This report covers 12 point defects in crystals that contain copper. Their outward shift of the neighbours, defect formation energy and maximum shift of a host atom were obtained from PET-OMat-S calculations carried out with UPET.

| crystal | crystal structure | defect | mean outward shift of neighbours (Å) | defect formation energy (eV) | max. shift of a host atom (Å) |
|---|---|---|---|---|---|
| ScAlCu2O4 | P2/m | Cu-on-Al antisite, cell of 32 atoms | 0.2 | 5.912 | 0.21 |
| Al5CuS8 | F-43m | S-on-Al antisite (6-fold site), cell of 28 atoms | 0.1 | 4.629 | 0.22 |
| Zr2CuSb3 | P-4m2 | Sb vacancy (8-fold site), cell of 23 atoms | 0.0 | 2.719 | 0.09 |
| ScZrCu2 | P4/mmm | Zr vacancy, cell of 31 atoms | 0.0 | 1.810 | 0.18 |
| Cr2CuS4 | spinel | Cu vacancy, cell of 27 atoms | 0.0 | 1.238 | 0.09 |
| Cu2SeS | P3m1 | S vacancy (site 2 of 3), cell of 35 atoms | 0.3 | 1.214 | 0.57 |
| CuRh2Se4 | spinel | Cu-on-Rh antisite, cell of 28 atoms | 0.0 | 1.115 | 0.05 |
| Cu7Ir | P4/mmm | Ir vacancy, cell of 31 atoms | 0.0 | 1.101 | 0.05 |
| Al2Cu | antifluorite | Cu vacancy, cell of 23 atoms | 0.0 | 1.027 | 0.03 |
| Mg3Cu8Pd | P-4m2 | Cu vacancy (12-fold site), cell of 23 atoms | 0.0 | 0.907 | 0.08 |
| Al8NiCuMo2 | P4/mmm | Ni-on-Mo antisite (next to 8 Al and 2 Cu), cell of 24 atoms | 0.0 | 0.462 | 0.07 |
| ZnCu2O4 | I4_1/a | Zn-on-Cu antisite, cell of 28 atoms | 0.1 | −0.284 | 0.13 |

There is a tendency in the table: a larger outward shift of the neighbours mostly comes with a larger maximum shift of a host atom. An example that breaks the trend is the Cu-on-Al antisite in ScAlCu2O4, which has a larger outward shift of the neighbours than the S-on-Al antisite in Al5CuS8 (0.2 Å and 0.1 Å) but a maximum shift of a host atom that is smaller (0.21 Å and 0.22 Å). Averaged over the 3 crystals that contain sulfur, the maximum shift of a host atom is 0.29 Å. For the remaining crystals the average is 0.10 Å. The maximum shift of a host atom spans the range from 0.03 Å for the Cu vacancy in Al2Cu to 0.57 Å for the S vacancy in Cu2SeS. Each defect is neutral, and its energy is counted for atoms exchanged with the pure elements.